**Crystals that contain tellurium: calculated elastic constant C11, elastic constant C13 and mean nearest-neighbour distance**

The elastic constant C11, elastic constant C13 and mean nearest-neighbour distance of 7 crystals that contain tellurium were calculated with r2SCAN in the unnamed code, and the results are collected in the following table.

```
crystal   structure  C11 (GPa)  C13 (GPa)  mean nearest-neighbour distance (Å)
AlGaTeO6    P-42_1m        304        145                                1.912
CdHgTeS       P-4m2         75         42                                2.649
Zn3TeS2        P3m1        113         37                                2.378
Zn2HgTe3     P6_3mc         71         27                                2.682
Zn2CdTe3     P6_3mc         72         27                                2.680
LiBiTe2        R-3m         65         18                                3.084
SrCaTe2      P4/mmm         68         13                                3.277
```

Broadly speaking, the crystals with a higher elastic constant C11 are those with a smaller mean nearest-neighbour distance, though the link is a tendency rather than a rule. SrCaTe2 and LiBiTe2 go against this tendency. SrCaTe2 has the higher elastic constant C11 (68 GPa against 65 GPa), yet its mean nearest-neighbour distance is larger: 3.277 Å against 3.084 Å. The mean nearest-neighbour distance is largest for SrCaTe2, at 3.277 Å, and smallest for AlGaTeO6, at 1.912 Å.